This page collects the calculated electron affinity, ionisation energy and minimum direct gap of 8 films with (010) faces, obtained with PBEsol in VASP 6.6.1. Relaxation of the structures was done earlier with PBE, not with the method used here.

| crystal | crystal structure | film | electron affinity (eV) | ionisation energy (eV) | minimum direct gap (eV) |
|---|---|---|---|---|---|
| Lu2YN3(010) | Immm | 9.6 Å | 3.1 | 3.329 | 0.214 |
| BaSeS(010) | Cc | 9.9 Å | 3.2 | 4.392 | 1.216 |
| SiGe3Sn2(010) | Cm | 4.3 Å, H-capped | 3.3 | 4.954 | 1.907 |
| AlGaInAs3(010) | Imm2 | 10.4 Å | 4.3 | 4.992 | 0.897 |
| Ta2O5(010) | Cmmm | 13.1 Å | 4.8 | 5.669 | 1.890 |
| HfO2(010) | Pca2_1 | 15.1 Å | 3.5 | 7.092 | 3.608 |
| MgV2O6(010) | C2/m | 5.2 Å | 5.2 | 7.638 | 2.467 |
| TiO2(010) | Pnma | 5.7 Å | 4.5 | 7.840 | 3.369 |

At 5.2 eV, the electron affinity of MgV2O6(010) is the largest in the table. At 3.1 eV, that of Lu2YN3(010) is the smallest. Crystals with a higher ionisation energy mostly have a larger electron affinity as well. Compare HfO2(010) and AlGaInAs3(010): the ionisation energy of HfO2(010) is higher (7.092 eV against 4.992 eV), but its electron affinity is smaller (3.5 eV against 4.3 eV). Averaged over the 4 crystals that contain oxygen, the electron affinity is 4.5 eV. For the others it is 3.5 eV.